Calculated defect formation energy, outward shift of the neighbours, density of states near the Fermi level and maximum shift of a host atom of point defects in crystals that contain tungsten

Calculations with r2SCAN+D3(BJ) in VASP give the defect formation energy, outward shift of the neighbours, density of states near the Fermi level and maximum shift of a host atom of 13 point defects in crystals that contain tungsten, collected in the table.

| crystal | crystal structure | defect | defect formation energy (eV) | mean outward shift of neighbours (Å) | DOS within 0.4 eV of the Fermi level (states/eV per atom) | max. shift of a host atom (Å) |
|---|---|---|---|---|---|---|
| TaW3S8 | Pmm2 | S vacancy (site 4 of 4), cell of 23 atoms | 3.15 | −0.10 | 0.13 | 0.117 |
| NbW2MoS8 | P-6m2 | S vacancy (site 3 of 4), cell of 35 atoms | 3.67 | −0.03 | 0.20 | 0.046 |
| TaWSe2S2 | P3m1 | Ta vacancy, cell of 23 atoms | 4.56 | 0.04 | 0.24 | 0.160 |
| ZrWMo2S8 | Pmm2 | W-on-Mo antisite (site 2 of 2), cell of 24 atoms | 0.23 | 0.00 | 0.25 | 0.008 |
| NbWS4 | Pmma | W vacancy, cell of 23 atoms | 4.82 | 0.14 | 0.32 | 0.661 |
| Ta2WMoS8 | Pmm2 | S vacancy (next to 1 Mo and 2 Ta), cell of 23 atoms | 3.27 | −0.09 | 0.33 | 0.105 |
| TaWSe3S | P3m1 | S vacancy, cell of 23 atoms | 4.13 | −0.03 | 0.38 | 0.041 |
| Nb2WMoSe8 | Pmm2 | Se vacancy (next to 2 Mo and 1 Nb), cell of 23 atoms | 3.08 | −0.14 | 0.40 | 0.203 |
| NbW3Se6S2 | P3m1 | W vacancy (site 1 of 3), cell of 35 atoms | 5.20 | 0.01 | 0.41 | 0.053 |
| TaWSeS3 | P3m1 | S-on-W antisite, cell of 24 atoms | 5.77 | 0.08 | 0.48 | 0.159 |
| NbWMo2S8 | Pmm2 | Mo vacancy (site 1 of 2), cell of 23 atoms | 6.93 | 0.04 | 0.54 | 0.104 |
| NbWMo2Se8 | Pmm2 | Mo vacancy (site 1 of 2), cell of 23 atoms | 5.61 | −0.01 | 0.55 | 0.070 |
| TaWS4 | P-6m2 | W vacancy, cell of 23 atoms | 6.43 | 0.06 | 0.60 | 0.107 |

- Crystals with a higher density of states near the Fermi level tend to have a higher defect formation energy as well.
- The Se vacancy in Nb2WMoSe8 departs from this trend: its density of states near the Fermi level of 0.40 states/eV per atom exceeds the 0.24 states/eV per atom of the Ta vacancy in TaWSe2S2, yet its defect formation energy of 3.08 eV is lower than the 4.56 eV of the Ta vacancy in TaWSe2S2.
- Among these crystals, the density of states near the Fermi level of the W vacancy in TaWS4 is highest, at 0.60 states/eV per atom. That of the S vacancy in TaW3S8 is lowest, at 0.13 states/eV per atom.